### Calculated electron affinity, band gap and ionisation energy of films that contain gallium

The table lists electron affinity, band gap and ionisation energy for 8 films that contain gallium. All values were calculated with PBEsol+D3(BJ) in SIESTA 5.4.2. All structures had first been relaxed using PBE.

```
crystal,crystal structure,film,electron affinity (eV),band gap (eV),ionisation energy (eV)
Ga3Sb2As(010),Imm2,6.4 Å,4.6,0.21,4.764
GaIn2SbAs2(010),Imm2,19.6 Å,4.2,0.27,4.501
GaInP2(11-20),R3m,6.1 Å,4.7,0.57,5.226
GaIn3N4(010),Cm,7.0 Å,4.7,0.73,5.402
Al3Ga2Sb4As(11-20),R3m,8.7 Å,3.9,0.79,4.727
GaInAsP(11-20),R3m,10.4 Å,4.0,0.99,5.002
GaInO3(100),C2/m,19.4 Å,5.2,1.39,6.618
Al3GaAs3P(010),Cm,4.0 Å,3.6,1.94,5.588
```

Where the band gap is larger, the ionisation energy is mostly higher too. An exception: Al3Ga2Sb4As(11-20) has a larger band gap than GaInP2(11-20) (0.79 eV against 0.57 eV), yet its ionisation energy of 4.727 eV is lower than the 5.226 eV of GaInP2(11-20). Al3GaAs3P(010) and Ga3Sb2As(010) mark the two ends of the band gap range. The value is 1.94 eV for Al3GaAs3P(010) and 0.21 eV for Ga3Sb2As(010).